## Crystals of the AlB2 type compared by lattice parameters c

I run PBE+D3(BJ) calculations in the unnamed code for 6 crystals of the AlB2 type, and the table shows the resulting lattice parameters c. The column with the mean atomic mass needs no calculation beyond the formula.

| crystal | mean atomic mass (u) | c (Å) |
|---|---|---|
| TiB2 | 23.2 | 3.181 |
| YGa2 | 76.1 | 4.021 |
| ZrB2 | 37.6 | 3.510 |
| HfB2 | 66.7 | 3.455 |
| NbB2 | 38.2 | 3.290 |
| YSi2 | 48.4 | 3.890 |

- YGa2 has the largest lattice parameter c in the table, 4.021 Å, and TiB2 the smallest, 3.181 Å.
- As a rule, though not a strict one, a crystal with a larger lattice parameter c also has a higher mean atomic mass.
- Against this tendency, ZrB2 has a larger lattice parameter c than HfB2 (3.510 Å against 3.455 Å) and yet a lower mean atomic mass (37.6 u against 66.7 u).
- With one element going down a group (TiB2 3.181 Å, ZrB2 3.510 Å, HfB2 3.455 Å), the lattice parameter c changes direction along the way.